**Crystals of three elements: mean nearest-neighbour distance and formation energy**

The table below lists the mean nearest-neighbour distance and formation energy of 16 crystals of three elements, all calculated with rev-vdW-DF2 in CP2K.

```
crystal   structure  mean nearest-neighbour distance (Å)  formation energy (eV/atom)
RbCaAs       P4/nmm                                3.143                     −0.8728
NbBiBr         P3m1                                2.813                     −0.3095
NbSeS           R3m                                2.523                     −1.0835
LiPd2Sb     Heusler                                2.776                     −0.4874
AlIn4As5        R3m                                2.614                     −0.2337
ZrSnS4         Imma                                2.579                     −1.0523
ReMoS4       P2_1/m                                2.393                     −0.8065
GeSn4C3        Amm2                                2.293                      0.8818
Si6GeSn       P-42m                                2.421                      0.0937
GeSb2Se4      I-4m2                                2.845                     −0.1580
HfWSe4         P3m1                                2.620                     −0.7606
Cd2SeS         Amm2                                2.699                     −0.4669
Y2Ge2Te5      P-3m1                                3.016                     −0.8333
GeSeS          P3m1                                2.518                     −0.2159
AlWS4          C2/m                                2.335                     −0.8595
MgSc2Se4     spinel                                2.626                     −1.6210
```

The formation energy ranges from −1.6210 eV/atom for MgSc2Se4 up to 0.8818 eV/atom for GeSn4C3. Knowing the formation energy of a crystal in this table tells us little about its mean nearest-neighbour distance.